**Refractive index, maximum zone-centre phonon frequency without LO shift and volume per atom of crystals of two elements, a worked exercise**

We begin with a table of 11 crystals of two elements, giving the refractive index, maximum zone-centre phonon frequency without LO shift and volume per atom of each as calculated with PBE in the program VASP 6.6.1.

```
crystal,structure,long-wavelength refractive index,"max. phonon at Γ, no LO shift (cm⁻¹)",volume per atom (Å³)
RbBr,rock salt,1.6,76,43.28
TlCl,rock salt,2.0,60,34.75
CaS,P6_3/mmc,2.0,253,28.42
KH,rock salt,1.7,438,23.09
YF3,ReO3 type,1.4,406,20.95
KO,P-62m,1.6,816,18.93
GeO2,P6_322,1.6,1025,18.15
ScF3,R-3c,1.5,618,16.84
SiO2,P2_13,1.5,1205,15.79
GeO2,I4_1/amd,2.0,769,10.87
SiO2,I4_1/amd,1.8,900,8.84
```

Of all the crystals listed, SiO2 (P2_13) has the highest maximum zone-centre phonon frequency without LO shift (1205 cm⁻¹) and TlCl the lowest (60 cm⁻¹). The volume per atom and the maximum zone-centre phonon frequency without LO shift broadly move in opposite directions: the crystals with a larger volume per atom are, for the most part, those with a lower maximum zone-centre phonon frequency without LO shift. This does not hold for every pair. Although the volume per atom of GeO2 (P6_322) (18.15 Å³) is larger than that of GeO2 (I4_1/amd) (10.87 Å³), the maximum zone-centre phonon frequency without LO shift of GeO2 (P6_322) is higher: 1025 cm⁻¹ against 769 cm⁻¹. The 5 crystals that contain oxygen have a mean maximum zone-centre phonon frequency without LO shift of 943 cm⁻¹, while the others average 308 cm⁻¹.